Crystals with the hcp structure compared by elastic constant C33 and lattice parameter c

Here we compare 9 crystals with the hcp structure. We calculate their elastic constant C33 and lattice parameter c with PBE, using GPAW 26.7.0.

```
crystal	C33 (GPa)	c (Å)
Ti	190.35	4.65
Zr	165.92	5.17
Hf	196.37	5.07
Rh	429.87	4.40
Au	183.31	4.86
Ag	145.99	4.78
Cu	245.35	4.21
Pd	250.28	4.64
Mg	68.26	5.12
```

The elastic constant C33 is highest for Rh and lowest for Mg: 429.87 GPa against 68.26 GPa. On the whole, the crystals with the larger lattice parameter c have the lower elastic constant C33. The tendency fails for Hf against Ag: the lattice parameter c of Hf is larger (5.07 Å versus 4.78 Å), and still its elastic constant C33 is higher (196.37 GPa versus 145.99 GPa).